This table lists the density of states near the Fermi level and density of 11 crystals of space group Amm2. The values were calculated with PBEsol in Quantum ESPRESSO 7.5. The calculations did not produce the mean atomic mass. It was worked out from the formula.

```
crystal    DOS within 0.2 eV of the Fermi level (states/eV per atom)  mean atomic mass (u)  density (g/cm³)
VPbH8                                                           0.32                  26.6            5.300
Al2B2SbN3                                                       0.17                  29.9            3.500
NbMoO5                                                          0.29                  38.4            4.776
Nb3CN2                                                          0.26                  53.1            7.691
TiTaAl3Co                                                       0.44                  61.4            7.019
Ti3W3Si4                                                        0.65                  80.7            9.369
Ga3Au                                                           0.35                 101.5            9.609
PdPtSi                                                          0.21                 109.9           12.920
LaZrCoAu                                                        0.87                 121.5            9.811
LaNbCoAu                                                        0.88                 121.9            9.993
Hf2Ga3Au3                                                       0.51                 144.6           13.990
```

Most crystals with a higher density also show a higher mean atomic mass. This does not have to hold for every pair. The trend does not hold for VPbH8 and Al2B2SbN3. VPbH8 has a density of 5.300 g/cm³, while Al2B2SbN3 has 3.500 g/cm³. However, VPbH8 has a mean atomic mass of 26.6 u, which is lower than the 29.9 u of Al2B2SbN3. Al2B2SbN3 is less dense than VPbH8. This happens although the atoms of Al2B2SbN3 are heavier. Its volume per atom of 14.2 Å³ is larger than the 8.3 Å³ of VPbH8. That volume difference is the whole explanation. A mean density of 10.851 g/cm³ is found for the 4 crystals that contain gold. The remaining crystals give a mean of 7.225 g/cm³.